This table gives calculated values of the change in volume per atom, maximum gap near the Fermi level and distance to the site's neighbours for 16 tantalum-doped crystals, with every calculation done in the unnamed code at the r2SCAN+D3(BJ) level.

| crystal | crystal structure | defect | change in volume (%) | max. gap near the Fermi level (eV) | mean distance to neighbours (Å) |
|---|---|---|---|---|---|
| Ba3Nb2O8 | R-3m | Ta-doped, cell of 26 atoms | 0.090 | 5.3 | 1.8478 |
| SrZrO3 | Pnma | Ta-doped, cell of 40 atoms | −0.715 | 4.1 | 2.0144 |
| NbGaO4 | P2/c | Ta-doped, cell of 48 atoms | −0.077 | 3.6 | 1.9930 |
| Ba2ZrO4 | I4/mmm | Ta-doped, cell of 35 atoms | −0.933 | 3.4 | 2.0174 |
| LuVO4 | I4_1/a | Ta-doped, cell of 24 atoms | 1.645 | 3.0 | 1.8623 |
| CaTiO3 | Pnma | Ta-doped, cell of 40 atoms | 1.341 | 3.0 | 1.9706 |
| Sr2TiO4 | I4/mmm | Ta-doped, cell of 63 atoms | 0.948 | 2.6 | 1.9694 |
| HfNb3O6 | R-3 | Ta-doped, cell of 40 atoms | −0.529 | 0.9 | 2.0133 |
| W4Te3S5 | Cm | Ta-doped, cell of 24 atoms | 0.422 | 0.7 | 2.5022 |
| HfSe2 | CdI2 type | Ta-doped, cell of 27 atoms | −1.950 | 0.5 | 2.6016 |
| Mo4Se5S3 | Cm | Ta-doped, cell of 24 atoms | 0.372 | 0.5 | 2.5242 |
| NbS3 | P-1 | Ta-doped, cell of 32 atoms | −0.012 | 0.5 | 2.5435 |
| Mg3Nb6O11 | P-3m1 | Ta-doped, cell of 40 atoms | −0.001 | 0.4 | 2.1080 |
| Ge | diamond | Ta-doped, cell of 32 atoms | 1.136 | 0.4 | 2.5213 |
| TiSnSe2S2 | P3m1 | Ta-doped, cell of 24 atoms | −0.167 | 0.3 | 2.5360 |
| InSe | P6_3/mmc | Ta-doped, cell of 32 atoms | −0.665 | 0.3 | 2.5829 |

The maximum gap near the Fermi level and the distance to the site's neighbours appear to be inversely linked, since a larger maximum gap near the Fermi level generally comes with a smaller distance to the site's neighbours in this set. One exception can be seen when comparing Ta-doped SrZrO3 with Ta-doped Sr2TiO4. Although Ta-doped SrZrO3 has the larger maximum gap near the Fermi level (4.1 eV against 2.6 eV), its distance to the site's neighbours of 2.0144 Å is larger than that of Ta-doped Sr2TiO4, which is 1.9694 Å. The same kind of deviation also appears for Ta-doped HfSe2 and Ta-doped TiSnSe2S2. Although Ta-doped HfSe2 has the larger maximum gap near the Fermi level, with 0.5 eV compared to 0.3 eV for Ta-doped TiSnSe2S2, its distance to the site's neighbours is larger, at 2.6016 Å against 2.5360 Å.